All values of elastic constant C13, elastic constant C11, transverse speed of sound and density in this table come from PBEsol calculations performed with the unnamed plane-wave code on 10 crystals that contain molybdenum.

```
crystal   structure  C13 (GPa)  C11 (GPa)  transverse speed of sound (km/s)  density (g/cm³)
TiMo3N4       P-3m1        201        613                             5.174             8.37
HfMo2C3       P-3m1        242        552                             3.773            10.47
AlWMo2     P4_2/mmc        127        478                             3.507            11.15
TiMo8        I4/mmm        158        457                             3.418             9.83
NbVMo          I4mm        150        346                             2.308             8.74
CuRuMo2        P4mm        200        317                             2.439            10.60
TiMoGe        P-62m        133        282                             2.919             7.79
Al10WMo        P312         62        250                             4.505             5.02
NaMoSO          R3m         56        216                             3.286             5.18
Li5MoP2N     P4/mmm         29        131                             4.290             3.10
```

Crystals with a higher elastic constant C11 tend to have a higher elastic constant C13 as well. One deviation concerns AlWMo2 and CuRuMo2, where the elastic constant C11 is higher for AlWMo2 (478 GPa, compared with 317 GPa for CuRuMo2) but the elastic constant C13 of AlWMo2 (127 GPa) is lower than that of CuRuMo2 (200 GPa). Among these crystals, TiMo3N4 has the highest elastic constant C11, 613 GPa, and Li5MoP2N the lowest elastic constant C11, 131 GPa.